**Table of calculated volume per atom and band gap for crystals that contain hydrogen**

We calculated the volume per atom and band gap of 12 crystals that contain hydrogen using vdW-DF-cx as implemented in SIESTA, and the results are collected in the following table. The mean atomic mass is not a calculated result but follows directly from the chemical formula.

| crystal | volume per atom (Å³) | mean atomic mass (u) | band gap (eV) |
|---|---|---|---|
| NaLi3H4 (Pm-3m) | 10.03 | 6 | 3.568 |
| Na3LiH4 (Pm-3m) | 13.15 | 10 | 3.556 |
| KMgH3 (cubic perovskite) | 13.16 | 13 | 2.572 |
| PHF2 (P2_12_12_1) | 11.85 | 17 | 2.848 |
| ZrTiH2 (Pm) | 11.33 | 35 | 0.000 |
| RbCdHCO3 (P-6m2) | 14.19 | 37 | 1.098 |
| RbH (rock salt) | 26.99 | 43 | 2.948 |
| CsCdHCO3 (P-6m2) | 15.47 | 44 | 0.837 |
| BaInH3 (cubic perovskite) | 15.77 | 51 | 0.000 |
| SrCdSnH2 (P3m1) | 18.61 | 64 | 0.000 |
| CdSnPbH2 (P3m1) | 18.86 | 88 | 0.000 |
| SbTe3H (R-3) | 26.12 | 101 | 0.000 |

For the 4 crystals that contain cadmium, the mean band gap amounts to 0.484 eV, whereas the other crystals have a mean of 1.937 eV. A smaller band gap is mostly found in crystals whose mean atomic mass is higher. Not all pairs follow the trend. For CsCdHCO3, the mean atomic mass is higher than for ZrTiH2 (44 u against 35 u), while the band gap of CsCdHCO3 (0.837 eV) is larger than that of ZrTiH2 (0.000 eV). Some of these crystals exist only on paper, and calculations of this kind cannot show whether all of them can be made.